Crystals that contain sulfur: elastic constant C44, Young's modulus and mean nearest-neighbour distance

Calculated values of elastic constant C44, Young's modulus and mean nearest-neighbour distance are reported here for 11 crystals that contain sulfur. All calculations used WC as implemented in SIESTA 5.4.2.

| crystal | structure | C44 (GPa) | Young's modulus (GPa) | mean nearest-neighbour distance (Å) |
|---|---|---|---|---|
| Al2S3 | R-3c | 53.6 | 143.63 | 2.385 |
| LaS | rock salt | 24.3 | 114.89 | 2.917 |
| CdS | rock salt | 29.2 | 100.71 | 2.698 |
| Pb2SO | R-3m | 53.9 | 90.59 | 2.711 |
| ZnPbS2 | R-3m | 43.8 | 86.77 | 2.658 |
| Zn3CdS4 | P3m1 | 21.5 | 71.33 | 2.338 |
| Zn2TeS | P3m1 | 17.8 | 60.73 | 2.395 |
| BaCa2PbS | P4/mmm | 12.6 | 56.63 | 2.952 |
| TlCuS2 | P-4m2 | 26.8 | 55.10 | 2.373 |
| CdHgSeS | P3m1 | 10.6 | 35.00 | 2.574 |
| Na3SI | Pm-3m | 8.7 | 30.94 | 2.861 |

A higher elastic constant C44 mostly goes with a higher Young's modulus in this table. ZnPbS2 and LaS do not follow this tendency. ZnPbS2 has the higher elastic constant C44 (43.8 GPa against 24.3 GPa), but its Young's modulus is lower (86.77 GPa against 114.89 GPa). Likewise, TlCuS2 has a higher elastic constant C44 than Zn3CdS4 (26.8 GPa against 21.5 GPa) and yet a Young's modulus that is lower (55.10 GPa against 71.33 GPa).